Calculated Fermi velocity and formation energy of crystals that contain tellurium

Using PBEsol in SIESTA, we obtain the Fermi velocity and formation energy of 7 crystals that contain tellurium. The table below lists the results. Unlike the other values, the mean atomic mass follows from the formula and requires no calculation.

| crystal | mean Fermi velocity (×10⁵ m/s) | formation energy (eV/atom) | mean atomic mass (u) |
|---|---|---|---|
| AlAgTeS (R3m) | 5.361 | -0.40 | 73.63 |
| InAgTeS (R3m) | 5.201 | -0.26 | 95.59 |
| CdTe (rock salt) | 5.736 | -0.25 | 120.00 |
| PtTe (R-3m) | 8.185 | -0.19 | 161.34 |
| GaCuTe2 (R-3m) | 7.185 | -0.06 | 97.12 |
| PtTe (rock salt) | 11.456 | -0.02 | 161.34 |
| AsTe (rock salt) | 15.089 | 0.07 | 101.26 |

- The formation energy ranges from -0.40 eV/atom for AlAgTeS to 0.07 eV/atom for AsTe.
- The table shows a general tendency for the Fermi velocity to increase along with the formation energy, although not in every case.
- Compared with AlAgTeS, InAgTeS has a higher formation energy, -0.26 eV/atom against -0.40 eV/atom, but a Fermi velocity that is lower, 5.201 ×10⁵ m/s against 5.361 ×10⁵ m/s.